# Calculated density of states near the Fermi level and change in volume per atom of point defects in crystals that contain magnesium

r2SCAN calculations performed in VASP 6.6.1 provide the density of states near the Fermi level and change in volume per atom of the 12 point defects in crystals that contain magnesium collected here.

```
crystal  crystal structure                      defect  DOS within 0.4 eV of the Fermi level (states/eV per atom)  change in volume (%)
MgZn2             P6_3/mmc  Pb-doped, cell of 36 atoms                                                      0.249                   2.1
LaMg2Ni               Cmcm                      25% Pd                                                      0.576                   1.8
MgPd3           Cu3Au type                    11.1% Ce                                                      0.770                   1.8
LiMg7                P-6m2                      25% Zr                                                      0.410                   0.7
LaMgNi4              F-43m  Cd-doped, cell of 24 atoms                                                      0.820                   0.6
MgZnAg6             P4/mmm  Cd-doped, cell of 32 atoms                                                      0.269                   0.4
MgCuSb        half-Heusler                      25% Ag                                                      0.207                  -0.3
BaMg2Tl            Heusler  Sn-doped, cell of 32 atoms                                                      0.389                  -0.4
Mg                     fcc  Li-doped, cell of 27 atoms                                                      0.438                  -0.6
YMgCu                P-62m                    16.7% Lu                                                      0.762                  -1.0
Mg2Sc             P6_3/mmc  Ag-doped, cell of 24 atoms                                                      0.955                  -1.7
MgTiB4              P6/mmm                       25% C                                                      0.241                  -4.4
```

Pb-doped MgZn2 and MgTiB4 with 25% C mark the two ends of the change in volume per atom range, at 2.1 % and -4.4 % respectively. Change in volume per atom and density of states near the Fermi level do not appear to be related in any clear way here.